**Calculated distance to the site's neighbours, substitution energy and change in volume per atom: lead-doped crystals**

Each row holds one of 16 lead-doped crystals. The columns give distance to the site's neighbours, substitution energy and change in volume per atom. The values come from calculations with PBEsol in VASP 6.6.1.

| crystal | crystal structure | defect | mean distance to neighbours (Å) | substitution energy (eV) | change in volume (%) |
|---|---|---|---|---|---|
| Sr2HfSnO6 | C2/m | Pb-doped, cell of 40 atoms | 2.14 | 2.952 | 1.246 |
| Ga2InN3 | P6_3mc | Pb-doped, cell of 36 atoms | 2.20 | 2.246 | 1.314 |
| Sc2GaInO6 | R3 | Pb-doped, cell of 40 atoms | 2.31 | 3.322 | 3.180 |
| Sc2Si2O7 | C2/m | Pb-doped, cell of 33 atoms | 2.37 | 7.284 | 2.622 |
| LiIO3 | P6_3 | Pb-doped, cell of 30 atoms | 2.45 | 4.485 | 11.722 |
| La2O3 | P-3m1 | Pb-doped, cell of 45 atoms | 2.56 | 6.861 | -0.027 |
| GaIn2P3 | P3m1 | Pb-doped, cell of 24 atoms | 2.65 | 1.524 | 2.116 |
| ScCuTeS | Pmm2 | Pb-doped, cell of 32 atoms | 2.66 | 4.187 | 4.045 |
| AlGaIn2As4 | R3m | Pb-doped, cell of 32 atoms | 2.75 | 1.290 | 2.664 |
| Ni3Sn2S2 | R-3m | Pb-doped, cell of 28 atoms | 2.83 | 0.287 | 1.370 |
| AlGa3Sb2As2 | P-4m2 | Pb-doped, cell of 32 atoms | 2.88 | 1.227 | 2.420 |
| RuSb2 | Pnnm | Pb-doped, cell of 24 atoms | 2.92 | 1.165 | 0.818 |
| TlCl | rock salt | Pb-doped, cell of 32 atoms | 2.94 | 1.178 | -0.649 |
| Sc6FeSb2 | P-62m | Pb-doped, cell of 27 atoms | 3.03 | 1.169 | 0.574 |
| Cd6SnSb | P4/mmm | Pb-doped, cell of 32 atoms | 3.18 | 0.094 | 0.559 |
| Ba5Ga5Sn | P-6m2 | Pb-doped, cell of 44 atoms | 3.49 | 0.211 | 0.116 |

Crystals with a higher substitution energy mostly have a smaller distance to the site's neighbours. The rule has exceptions. The tendency fails for Pb-doped La2O3 and Pb-doped Sr2HfSnO6. The substitution energy is 6.861 eV for Pb-doped La2O3 and 2.952 eV for Pb-doped Sr2HfSnO6. The distance to the site's neighbours is 2.56 Å for Pb-doped La2O3 and 2.14 Å for Pb-doped Sr2HfSnO6, so that of Pb-doped La2O3 is larger. Crystals that contain oxygen number 5. Their substitution energy averages 4.981 eV. The rest average 1.325 eV. The substitution energy is highest for Pb-doped Sc2Si2O7 (7.284 eV). It is lowest for Pb-doped Cd6SnSb (0.094 eV).